Table of density and volume per atom for crystals that contain chlorine

Here we give the density and volume per atom of 16 crystals that contain chlorine. The values come from PBE calculations in VASP. Note one point about the mean atomic mass. It is taken from the formula, not calculated.

```
crystal,structure,mean atomic mass (u),density (g/cm³),volume per atom (Å³)
LiAg3Cl3,Pm,62.4,5.093,20.4
LiCl,wurtzite,21.2,1.680,20.9
Al5Cl2,P4/mmm,29.4,2.286,21.4
Cs2ZnSbCl6,Fm-3m,66.6,3.612,30.6
FeCl,Pmma,45.6,3.734,20.3
ZnCl4,I-43m,41.4,2.451,28.1
Cd3Cl2,R-3c,81.6,4.505,30.1
Li3ScCl3,P6_3mc,24.6,2.041,20.0
RuSiCl,P4/nmm,54.9,4.773,19.1
LiCl,P2_1/c,21.2,2.100,16.8
Zr4AlCl,F-43m,71.2,5.215,22.7
Sr3Cl4,Pm-3m,57.8,3.134,30.6
SrCl2,I4/mmm,52.8,3.019,29.1
Si3Cl2,P3m1,31.0,2.023,25.5
InPtCl3,cubic perovskite,83.2,5.604,24.7
SiCl3,P6_3/m,33.6,1.376,40.6
```

The table shows a trend. When the mean atomic mass is higher, the density is mostly higher too. Compare SiCl3 and LiCl (P2_1/c): mean atomic mass 33.6 u and 21.2 u, density 1.376 g/cm³ and 2.100 g/cm³. Here the crystal with the higher mean atomic mass has the lower density, against the trend. Compared with LiCl (P2_1/c), the crystal SiCl3 has heavier atoms. It is still less dense. The whole reason lies in the volume per atom, which is 40.6 Å³ for SiCl3 and only 16.8 Å³ for LiCl (P2_1/c). Density is the mean atomic mass divided by that volume. Of all crystals here, InPtCl3 has the highest density. Its value is 5.604 g/cm³. The lowest density belongs to SiCl3, with 1.376 g/cm³.

The volumes here come from PBE, which usually makes them slightly too large. The densities are therefore slightly too low.